Here you find 12 films with (100) faces with their ionisation energy, surface energy and mean nearest-neighbour distance, all calculated with PBEsol using VASP.

| crystal | crystal structure | film | ionisation energy (eV) | surface energy (J/m²) | mean nearest-neighbour distance (Å) |
|---|---|---|---|---|---|
| GaB2N3(100) | Imm2 | 6.8 Å | 5.8 | 1.81 | 1.58 |
| Sc2AlN3(100) | Cmc2_1 | 16.0 Å | 2.7 | 1.57 | 1.97 |
| GaIn2P3(100) | I-4m2 | 10.1 Å | 5.1 | 0.73 | 2.44 |
| Ga5SbP4(100) | I-4m2 | 7.9 Å | 4.6 | 0.74 | 2.36 |
| In2O3(100) | Pbcn | 4.0 Å | 6.1 | 1.22 | 2.10 |
| AlInAsP(100) | Pmn2_1 | 6.1 Å | 5.4 | 0.79 | 2.42 |
| Ga3As2P(100) | Pmn2_1 | 7.9 Å | 5.1 | 0.73 | 2.38 |
| GeSnO4(100) | Cmmm | 6.5 Å | 8.2 | 1.00 | 1.89 |
| Ga3Sb2As(100) | I-4m2 | 8.5 Å | 4.6 | 0.58 | 2.54 |
| GaAlN2(100) | Pca2_1 | 5.4 Å | 5.7 | 1.90 | 1.81 |
| Al5As3P2(100) | I-4m2 | 4.0 Å | 5.7 | 0.72 | 2.35 |
| Ga3AsN2(100) | Imm2 | 6.9 Å | 5.3 | 0.85 | 1.98 |

No crystal in the table has a mean nearest-neighbour distance above that of Ga3Sb2As(100) (2.54 Å) or below that of GaB2N3(100) (1.58 Å). Crystals with a higher surface energy mostly have a smaller mean nearest-neighbour distance. Not every pair fits. The mean nearest-neighbour distance of AlInAsP(100) is larger than that of Al5As3P2(100) (2.42 Å against 2.35 Å), although the surface energy of AlInAsP(100) is higher (0.79 J/m² against 0.72 J/m²).